Calculated band gaps of crystals that contain indium

Calculations with r2SCAN in VASP have given us the band gaps of 8 crystals that contain indium, which are set out in the table below. Structural relaxation had already been carried out with rVV10 before these values were calculated. The mean atomic mass depends only on the formula, so it is not an outcome of the calculations.

```
crystal     structure  band gap (eV)  mean atomic mass (u)
AlGa4InN6        Cmm2          1.109                    42
In2CdSnO4        P4mm          0.260                    66
AlInAs2         P-3m1          0.000                    73
GaInSbN           R3m          0.000                    80
In3GeSbSe7       P3m1          0.296                    91
ScInGe2Te5       P3m1          0.000                   105
GaInGe2Te5       P3m1          0.000                   108
InGeBi3Te7       P3m1          0.336                   142
```

Within this set, the mean atomic mass does not follow the band gap in any recognisable way.